**Crystals that contain oxygen: shear modulus and transverse speed of sound**

The table below lists the shear modulus and transverse speed of sound of 11 crystals that contain oxygen, all calculated with MACE-MPA-0+D3(BJ) in MACE 0.3.16.

```
crystal    structure  shear modulus (GPa)  transverse speed of sound (km/s)
MgZn2CdO4       Amm2                 23.7                             2.173
Zn3CdO4          R3m                 30.3                             2.271
ScInO3           R3c                 73.3                             3.628
Zr3HfO8           Pm                 79.8                             3.468
Sr2ScNbO6      Fm-3m                 90.0                             4.229
SiSn3O8         Immm                 89.1                             3.750
AlIn3O6           Cm                 46.6                             2.799
HfGeO4            Pc                 84.8                             3.198
LuAl3O6           Cm                 75.7                             3.739
Sr2SiO4       I4/mmm                 86.8                             4.064
CeHfO4        P4/mmm                 74.6                             2.911
```

There is a general tendency in the table for the transverse speed of sound to increase as the shear modulus increases. You can see an exception in HfGeO4 and ScInO3: HfGeO4 has the higher shear modulus of the two, 84.8 GPa compared with 73.3 GPa, and still its transverse speed of sound (3.198 km/s) is lower than that of ScInO3 (3.628 km/s). The shear modulus is highest for Sr2ScNbO6, at 90.0 GPa, and lowest for MgZn2CdO4, at 23.7 GPa.